Calculated density of states near the Fermi level and density for crystals of space group P4/mmm

Below are the calculated density of states near the Fermi level and density of 8 crystals of space group P4/mmm. The calculations used r2SCAN as implemented in VASP 6.6.1.

| crystal | DOS within 0.2 eV of the Fermi level (states/eV per atom) | density (g/cm³) |
|---|---|---|
| CrSeO6 | 0.459 | 4.10 |
| ReMoO6 | 0.160 | 5.82 |
| LaYTi2O6 | 0.411 | 5.88 |
| Ba2ZrNbO6 | 0.263 | 6.43 |
| TiNbCN | 0.356 | 6.64 |
| ZrHfCo4Si4 | 0.447 | 7.80 |
| MgCd4Ag5 | 0.241 | 9.05 |
| Ta2NbVC4 | 0.441 | 10.71 |

Among these crystals, Ta2NbVC4 has the highest density, 10.71 g/cm³, and CrSeO6 has the lowest, 4.10 g/cm³. In this table, density and density of states near the Fermi level show no clear relation to each other. Of the crystals in the table, 4 contain oxygen. Their mean density is 5.56 g/cm³, against 8.55 g/cm³ for the others. For ReMoO6 and LaYTi2O6, the density is nearly equal (5.82 g/cm³ against 5.88 g/cm³), whereas the density of states near the Fermi level differs markedly (0.160 states/eV per atom against 0.411 states/eV per atom). Whether every crystal considered here can be made is not something these calculations can establish, and some exist only on paper.